The table we put together listed the maximum zone-centre phonon frequency without LO shift, minimum optical phonon frequency and formation energy of 12 crystals of three elements, all calculated with MACE-MPA-0 in MACE.

| crystal | structure | max. phonon at Γ, no LO shift (cm⁻¹) | min. optical phonon at Γ (cm⁻¹) | formation energy (eV/atom) |
|---|---|---|---|---|
| SrSiO3 | cubic perovskite | 594.2 | 241.2 | -2.873 |
| AlInO3 | R3 | 623.3 | 137.6 | -2.315 |
| FeNi3S8 | R-3 | 387.3 | 129.0 | -0.306 |
| Ti2AlPt | P4/mmm | 291.2 | 102.0 | -0.606 |
| Lu3MgO | Pm-3m | 279.9 | 80.9 | -1.247 |
| CsCN | Amm2 | 2127.9 | 76.2 | -0.355 |
| ScAlAs2 | Pnma | 285.0 | 53.3 | -0.697 |
| ZrCoSi2 | Pmn2_1 | 368.9 | 39.7 | -0.612 |
| Zn4TeS3 | P3m1 | 303.5 | 37.8 | -0.682 |
| InAuO | Cmme | 543.0 | -49.2 | -0.333 |
| NaBiTe2 | I4_1/amd | 129.4 | -59.9 | -0.521 |
| TiTaO4 | P-4m2 | 608.6 | -136.4 | -2.888 |

For formation energy, the range ran from -2.888 eV/atom for TiTaO4 up to -0.306 eV/atom for FeNi3S8. Knowing the formation energy of a crystal in this set told us little about its maximum zone-centre phonon frequency without LO shift. Averaged over the 5 crystals that contain oxygen, the formation energy came to -1.931 eV/atom, and over the rest to -0.540 eV/atom.

We wrote the imaginary phonon frequencies as negative numbers in the table. Wherever one showed up, it told us the structure was not stable as it stood.